# Crystals of space group P4/mmm that contain tungsten: calculated volume per atom and density of states near the Fermi level

Calculations with AM05 in SIESTA provided the volume per atom and density of states near the Fermi level of the 11 crystals of space group P4/mmm that contain tungsten listed here. The mean atomic mass is not a calculated result but follows directly from the formula.

```
crystal	mean atomic mass (u)	volume per atom (Å³)	DOS within 0.2 eV of the Fermi level (states/eV per atom)
HfWO4	71	10.22	0.7
NiW	121	12.90	0.9
ReWO6	58	13.54	0.2
TiAlW2	111	15.44	0.7
W3Mo	162	15.65	0.5
Ta3Ru2W	155	15.84	0.6
WMo	140	15.87	0.8
TiW	116	16.05	1.3
NbW	138	16.88	0.6
TaW	182	16.92	0.7
HfW	181	18.17	1.0
```

The volume per atom ranges from 10.22 Å³ for HfWO4 to 18.17 Å³ for HfW. In general, the mean atomic mass is higher where the volume per atom is larger. The tendency fails for TiW and W3Mo. Although TiW has the larger volume per atom, 16.05 Å³ against 15.65 Å³, its mean atomic mass of 116 u is lower than the 162 u of W3Mo. The volume per atom hardly distinguishes TiAlW2 from W3Mo, at 15.44 Å³ and 15.65 Å³. The mean atomic mass, at 111 u and 162 u, does.